### Calculated formation energy and mean nearest-neighbour distance of crystals of space group Cc

The table below lists the calculated formation energy and mean nearest-neighbour distance of 7 crystals of space group Cc, obtained with PBEsol in GPAW.

| crystal | formation energy (eV/atom) | mean nearest-neighbour distance (Å) |
|---|---|---|
| Na4GeO3 | −1.457 | 2.08 |
| Ga2S3 | −0.682 | 2.27 |
| Zn2Cd2SnTe5 | −0.276 | 2.69 |
| Na4PbO3 | −1.278 | 2.22 |
| GaCuTeSe | −0.346 | 2.45 |
| Ga4BiSb3 | −0.077 | 2.65 |
| Na4SnO3 | −1.417 | 2.17 |

At one end of the range sits Zn2Cd2SnTe5, with a mean nearest-neighbour distance of 2.69 Å. At the other end is Na4GeO3, with 2.08 Å. Looking down the table, the crystals with a larger mean nearest-neighbour distance mostly show a higher formation energy as well. Still, there are departures from the trend, such as Zn2Cd2SnTe5 and Ga4BiSb3. Here Zn2Cd2SnTe5 has the larger mean nearest-neighbour distance, at 2.69 Å against 2.65 Å, while its formation energy is lower, at −0.276 eV/atom against −0.077 eV/atom. For the series Na4GeO3 2.08 Å, Na4SnO3 2.17 Å, Na4PbO3 2.22 Å, where only one element changes down a group, the mean nearest-neighbour distance goes up at every step.